I used CP2K with PBE+D3(BJ) to calculate the electron affinity and minimum direct gap of 13 films that contain phosphorus, and the table lists the results. Before these calculations, I relaxed the crystal structures with PBEsol.

```
crystal           crystal structure    film  electron affinity (eV)  minimum direct gap (eV)
GaP(110)                zinc blende  13.5 Å                    4.37                      1.7
In2PN(11-20)                   P3m1   3.8 Å                    3.75                      1.7
GaInSbP(11-20)                  R3m   4.2 Å                    3.67                      1.6
Cd2P3I(001)                    C2/c   3.7 Å                    3.58                      1.5
Al2PN(11-20)                    R3m   6.9 Å                    4.01                      1.4
Ga3AsP2(010)                     Cm  17.5 Å                    4.14                      1.3
AlBPN(010)                       Cm   6.1 Å                    3.69                      1.3
BP(110)                 zinc blende  11.2 Å                    5.33                      1.1
Ga3In2As4P(100)               I-4m2   8.2 Å                    3.91                      1.1
Al3AsP2(11-20)                 P3m1   9.8 Å                    4.63                      1.0
In5As2P3(100)                 I-4m2   6.3 Å                    4.63                      1.0
ZnSiP2(11-20)                  P3m1   7.5 Å                    4.69                      1.0
Ga2InAs2P(11-20)               P3m1   6.1 Å                    4.70                      0.7
```

The electron affinity is largest for BP(110) and smallest for Cd2P3I(001), with values of 5.33 eV and 3.58 eV. Where one crystal has a larger minimum direct gap than another, its electron affinity is in most cases smaller. The tendency does not hold for GaP(110) and AlBPN(010). The minimum direct gap is 1.7 eV for GaP(110) and 1.3 eV for AlBPN(010), so it is larger for GaP(110), whereas the electron affinity of GaP(110) (4.37 eV) is larger than that of AlBPN(010) (3.69 eV). Taking the 3 crystals that contain nitrogen as a group, I obtain a mean electron affinity of 3.82 eV, against 4.37 eV for all other entries.